# Calculated volume per atom, maximum atomic spin moment and density for crystals of two elements

The table gives calculated volume per atom, maximum atomic spin moment and density for 18 crystals of two elements. The calculations were done in VASP at the PBE level. The mean atomic mass column is simply worked out from each formula.

```json
[
  {"crystal": "Ce3Sn", "structure": "Cu3Au type", "volume per atom (Å³)": 27.650, "max. spin moment of an atom (μB)": 0.81, "density (g/cm³)": 8.09, "mean atomic mass (u)": 134.77},
  {"crystal": "CoAu3", "structure": "Cu3Au type", "volume per atom (Å³)": 16.640, "max. spin moment of an atom (μB)": 1.92, "density (g/cm³)": 16.21, "mean atomic mass (u)": 162.46},
  {"crystal": "AgRh", "structure": "P4/mmm", "volume per atom (Å³)": 15.916, "max. spin moment of an atom (μB)": 0.75, "density (g/cm³)": 11.00, "mean atomic mass (u)": 105.39},
  {"crystal": "GdN", "structure": "rock salt", "volume per atom (Å³)": 15.471, "max. spin moment of an atom (μB)": 6.81, "density (g/cm³)": 9.19, "mean atomic mass (u)": 85.63},
  {"crystal": "Pr2O3", "structure": "P-3m1", "volume per atom (Å³)": 15.295, "max. spin moment of an atom (μB)": 1.88, "density (g/cm³)": 7.16, "mean atomic mass (u)": 65.96},
  {"crystal": "CoSe", "structure": "NiAs type", "volume per atom (Å³)": 14.838, "max. spin moment of an atom (μB)": 0.77, "density (g/cm³)": 7.72, "mean atomic mass (u)": 68.95},
  {"crystal": "FeGe2", "structure": "I4/mcm", "volume per atom (Å³)": 14.454, "max. spin moment of an atom (μB)": 1.45, "density (g/cm³)": 7.70, "mean atomic mass (u)": 67.03},
  {"crystal": "Fe3Pt", "structure": "P2/m", "volume per atom (Å³)": 13.071, "max. spin moment of an atom (μB)": 2.76, "density (g/cm³)": 11.52, "mean atomic mass (u)": 90.65},
  {"crystal": "VF2", "structure": "rutile", "volume per atom (Å³)": 12.772, "max. spin moment of an atom (μB)": 2.70, "density (g/cm³)": 3.85, "mean atomic mass (u)": 29.65},
  {"crystal": "Ni3Pd", "structure": "I4/mmm", "volume per atom (Å³)": 12.091, "max. spin moment of an atom (μB)": 0.72, "density (g/cm³)": 9.70, "mean atomic mass (u)": 70.62},
  {"crystal": "Mn3Ni5", "structure": "Im-3m", "volume per atom (Å³)": 11.957, "max. spin moment of an atom (μB)": 3.46, "density (g/cm³)": 7.96, "mean atomic mass (u)": 57.28},
  {"crystal": "AlCo3", "structure": "P-6m2", "volume per atom (Å³)": 11.555, "max. spin moment of an atom (μB)": 1.65, "density (g/cm³)": 7.32, "mean atomic mass (u)": 50.95},
  {"crystal": "Mn3Fe13", "structure": "P4/mmm", "volume per atom (Å³)": 11.250, "max. spin moment of an atom (μB)": 2.33, "density (g/cm³)": 8.22, "mean atomic mass (u)": 55.67},
  {"crystal": "Mn3O4", "structure": "F-43m", "volume per atom (Å³)": 11.148, "max. spin moment of an atom (μB)": 4.28, "density (g/cm³)": 4.87, "mean atomic mass (u)": 32.69},
  {"crystal": "FeCo3", "structure": "P-6m2", "volume per atom (Å³)": 11.058, "max. spin moment of an atom (μB)": 2.44, "density (g/cm³)": 8.73, "mean atomic mass (u)": 58.16},
  {"crystal": "MnO", "structure": "R-3m", "volume per atom (Å³)": 10.904, "max. spin moment of an atom (μB)": 4.32, "density (g/cm³)": 5.40, "mean atomic mass (u)": 35.47},
  {"crystal": "NdB6", "structure": "Pm-3m", "volume per atom (Å³)": 10.087, "max. spin moment of an atom (μB)": 3.16, "density (g/cm³)": 4.92, "mean atomic mass (u)": 29.87},
  {"crystal": "VO2", "structure": "P4_2nm", "volume per atom (Å³)": 10.012, "max. spin moment of an atom (μB)": 0.81, "density (g/cm³)": 4.59, "mean atomic mass (u)": 27.65}
]
```

Crystals with a higher density mostly also have a higher mean atomic mass. This does not hold for Ni3Pd and Ce3Sn, though: the density of Ni3Pd is higher (9.70 g/cm³ compared with 8.09 g/cm³), yet its mean atomic mass is lower than that of Ce3Sn (70.62 u compared with 134.77 u). Density is the mean atomic mass over the volume per atom. For Ce3Sn the atoms are heavier than for Ni3Pd, but they also take up more room (27.650 Å³ against 12.091 Å³), and this is why Ce3Sn ends up less dense. Mn3Fe13 and FeGe2 also break the pattern: Mn3Fe13 has the higher density (8.22 g/cm³ against 7.70 g/cm³), yet its mean atomic mass of 55.67 u is lower than the 67.03 u of FeGe2. FeGe2 is less dense than Mn3Fe13 because its volume per atom of 14.454 Å³ is larger than the 11.250 Å³ of Mn3Fe13. The bigger volume more than cancels out the heavier atoms. We split the table into the 4 crystals that contain oxygen and the others. The mean density is 5.50 g/cm³ for the first group and 8.72 g/cm³ for the second.